### Computed effective electron mass, mean nearest-neighbour distance and effective hole mass for crystals that contain strontium

Listed here are 15 crystals that contain strontium together with their effective electron mass, mean nearest-neighbour distance and effective hole mass. All values were obtained from PBE+D3(BJ) calculations carried out in CP2K 2026.2. Such calculations leave open whether all the crystals listed can be made, and some exist only as theoretical structures.

| crystal | structure | electron mass (mₑ) | mean nearest-neighbour distance (Å) | hole mass (mₑ) |
|---|---|---|---|---|
| SrH2 | fluorite | 0.483 | 2.525 | 0.33 |
| Sr2TeO | R-3m | 0.395 | 2.853 | 0.38 |
| SrSe | rock salt | 0.363 | 3.114 | 0.40 |
| SrS | rock salt | 0.394 | 3.009 | 0.51 |
| Sr2SeO | R-3m | 0.428 | 2.776 | 0.51 |
| Sr2SO | R-3m | 0.444 | 2.735 | 0.62 |
| SrCa3Zn2N4 | Amm2 | 1.279 | 2.073 | 0.77 |
| SrSnS3 | Pnma | 0.679 | 2.655 | 0.84 |
| SrCaPI | Pmm2 | 0.318 | 2.862 | 0.96 |
| SrCl2 | fluorite | 0.380 | 3.030 | 1.06 |
| SrCuBiO3 | Cmcm | 0.789 | 2.219 | 1.11 |
| SrSeS | Cc | 0.224 | 2.559 | 1.13 |
| BaSrCl2F2 | Imma | 0.562 | 2.743 | 1.75 |
| RbSrCl3 | Cmcm | 0.421 | 2.955 | 1.75 |
| CsRbSr2Cl6 | Amm2 | 0.420 | 2.980 | 1.79 |

A larger effective electron mass tends to go with a smaller mean nearest-neighbour distance, although the relation is not strict. Against this tendency, the mean nearest-neighbour distance of RbSrCl3 is larger than that of SrSeS, 2.955 Å as opposed to 2.559 Å, even though RbSrCl3 has the larger effective electron mass of the two (0.421 mₑ as opposed to 0.224 mₑ). The largest mean nearest-neighbour distance belongs to SrSe (3.114 Å), the smallest to SrCa3Zn2N4 (2.073 Å). Along Sr2SO 2.735 Å, Sr2SeO 2.776 Å, Sr2TeO 2.853 Å, where a single element is exchanged for the one below it in the periodic table, every step brings an increase in mean nearest-neighbour distance.